Below you will find 14 films that contain nickel with their mean nearest-neighbour distance and surface energy, all of them computed with PET-OMat-S in UPET.

| crystal | crystal structure | film | mean nearest-neighbour distance (Å) | surface energy (J/m²) |
|---|---|---|---|---|
| NiW(110) | P4/mmm | 5.6 Å | 2.58 | 2.8 |
| NiAg(11-20) | WC type | 6.8 Å | 2.50 | 1.1 |
| FeNi(010) | Cmmm | 16.1 Å | 2.49 | 2.4 |
| TiNiGe2(100) | Pmn2_1 | 3.9 Å | 2.44 | 1.0 |
| FeNi4(100) | C2/m | 10.7 Å | 2.44 | 2.4 |
| Ni2Cu3(001) | C2/m | 8.0 Å | 2.44 | 2.4 |
| NiPtSiGe(100) | P2_1 | 9.7 Å | 2.41 | 0.7 |
| FeCoNi(11-20) | P3m1 | 6.1 Å | 2.39 | 2.4 |
| MnNi2Ge2(001) | Cmcm | 9.9 Å | 2.39 | 0.8 |
| NiRuSiGe(001) | P2_1 | 4.6 Å | 2.36 | 1.8 |
| Ni2RuSi6(10-10) | P-3m1 | 13.3 Å | 2.34 | 1.3 |
| NiSi(010) | Pmmn | 6.5 Å | 2.31 | 1.7 |
| Ni2SiGe(100) | Pmn2_1 | 6.8 Å | 2.29 | 1.5 |
| FeNiB2(010) | Amm2 | 4.3 Å | 1.93 | 2.8 |

NiPtSiGe(100) and FeCoNi(11-20) are a useful pair here: almost the same mean nearest-neighbour distance (2.41 Å versus 2.39 Å), but a clearly different surface energy (0.7 J/m² versus 2.4 J/m²). The surface energy does not follow the mean nearest-neighbour distance in any obvious pattern here.